### Crystals that contain selenium compared by band gap and formation energy

Below are 16 crystals that contain selenium. Their band gap and formation energy were calculated using r2SCAN as implemented in GPAW 26.7.0. Note on the columns: the mean atomic mass is taken from the formula, not calculated.

| crystal | structure | band gap (eV) | mean atomic mass (u) | formation energy (eV/atom) |
|---|---|---|---|---|
| Al3GaCd2Se8 | C2 | 2.3 | 71.9 | −0.918 |
| Mg3Zn2CdSe6 | P3m1 | 1.9 | 65.8 | −1.124 |
| Zn3CdSe4 | P-43m | 1.6 | 78.1 | −0.815 |
| MgPbSe2 | R-3m | 1.0 | 97.4 | −1.023 |
| Cd4Te2SeS | Pmm2 | 0.9 | 102.0 | −0.649 |
| Zn2Cd3HgSe6 | Cm | 0.8 | 95.2 | −0.687 |
| Pb6TeSe3S2 | Cm | 0.7 | 139.3 | −0.586 |
| Cd6Te2Se3S | P3m1 | 0.5 | 99.9 | −0.676 |
| Cd8Se5S3 | C2/m | 0.2 | 86.9 | −0.676 |
| NiSe | NiAs type | 0.0 | 68.8 | −0.250 |
| TlCu4Se3 | P4/mmm | 0.0 | 86.9 | −0.240 |
| NaCu4SeS3 | P3m1 | 0.0 | 50.3 | −0.473 |
| Lu4AsPSe3 | P-6m2 | 0.0 | 115.9 | −1.529 |
| MgAg2GeSe4 | Ama2 | 0.0 | 78.6 | −0.423 |
| CuAgP2Se2 | Pmc2_1 | 0.0 | 65.2 | −0.111 |
| Ag2HgGeTe3Se | Ama2 | 0.0 | 118.8 | −0.155 |

In most cases a crystal with a larger band gap has a lower formation energy. Not every pair fits. Cd4Te2SeS has a band gap of 0.9 eV and Lu4AsPSe3 one of 0.0 eV, yet the formation energy of Cd4Te2SeS (−0.649 eV/atom) is higher than that of Lu4AsPSe3 (−1.529 eV/atom).